# Computed estimated Vickers hardness, elastic constant C13, transverse speed of sound and maximum zone-centre phonon frequency without LO shift of selected crystals that contain arsenic

For 11 crystals that contain arsenic, the estimated Vickers hardness, elastic constant C13, transverse speed of sound and maximum zone-centre phonon frequency without LO shift were calculated with LDA using VASP, and the results are collected in the table below.

```json
[
  {"crystal": "In3As2P", "structure": "I-4m2", "estimated Vickers hardness (GPa)": 4.46, "C13 (GPa)": 50.43, "transverse speed of sound (km/s)": 2.323, "max. phonon at Γ, no LO shift (cm⁻¹)": 304.53},
  {"crystal": "In5SbAs2P2", "structure": "I-4m2", "estimated Vickers hardness (GPa)": 4.21, "C13 (GPa)": 47.91, "transverse speed of sound (km/s)": 2.257, "max. phonon at Γ, no LO shift (cm⁻¹)": 307.81},
  {"crystal": "In3AsP2", "structure": "I-4m2", "estimated Vickers hardness (GPa)": 4.81, "C13 (GPa)": 53.31, "transverse speed of sound (km/s)": 2.477, "max. phonon at Γ, no LO shift (cm⁻¹)": 321.69},
  {"crystal": "Al3Ga2As5", "structure": "R3m", "estimated Vickers hardness (GPa)": 6.43, "C13 (GPa)": 38.28, "transverse speed of sound (km/s)": 3.103, "max. phonon at Γ, no LO shift (cm⁻¹)": 382.39},
  {"crystal": "Al4Sb2AsP", "structure": "I-4", "estimated Vickers hardness (GPa)": 5.45, "C13 (GPa)": 51.85, "transverse speed of sound (km/s)": 3.065, "max. phonon at Γ, no LO shift (cm⁻¹)": 403.37},
  {"crystal": "Al3SbAsP", "structure": "P3m1", "estimated Vickers hardness (GPa)": 5.66, "C13 (GPa)": 38.13, "transverse speed of sound (km/s)": 3.221, "max. phonon at Γ, no LO shift (cm⁻¹)": 419.22},
  {"crystal": "Al3As2P", "structure": "I-4m2", "estimated Vickers hardness (GPa)": 6.47, "C13 (GPa)": 60.61, "transverse speed of sound (km/s)": 3.580, "max. phonon at Γ, no LO shift (cm⁻¹)": 428.09},
  {"crystal": "Al5SbAs2P2", "structure": "I-4m2", "estimated Vickers hardness (GPa)": 6.03, "C13 (GPa)": 57.43, "transverse speed of sound (km/s)": 3.410, "max. phonon at Γ, no LO shift (cm⁻¹)": 432.40},
  {"crystal": "GaB2SbAs2", "structure": "P3m1", "estimated Vickers hardness (GPa)": 11.12, "C13 (GPa)": 42.36, "transverse speed of sound (km/s)": 3.597, "max. phonon at Γ, no LO shift (cm⁻¹)": 644.28},
  {"crystal": "AlB3As2P2", "structure": "R3m", "estimated Vickers hardness (GPa)": 14.43, "C13 (GPa)": 50.54, "transverse speed of sound (km/s)": 4.938, "max. phonon at Γ, no LO shift (cm⁻¹)": 756.82},
  {"crystal": "B3SbAsP", "structure": "P3m1", "estimated Vickers hardness (GPa)": 17.68, "C13 (GPa)": 45.31, "transverse speed of sound (km/s)": 4.789, "max. phonon at Γ, no LO shift (cm⁻¹)": 763.60}
]
```

Crystals with a higher transverse speed of sound tend to have a higher maximum zone-centre phonon frequency without LO shift as well, although the trend is not perfect. Compare In3As2P with In5SbAs2P2: In3As2P has the higher transverse speed of sound (2.323 km/s against 2.257 km/s) but the lower maximum zone-centre phonon frequency without LO shift (304.53 cm⁻¹ against 307.81 cm⁻¹).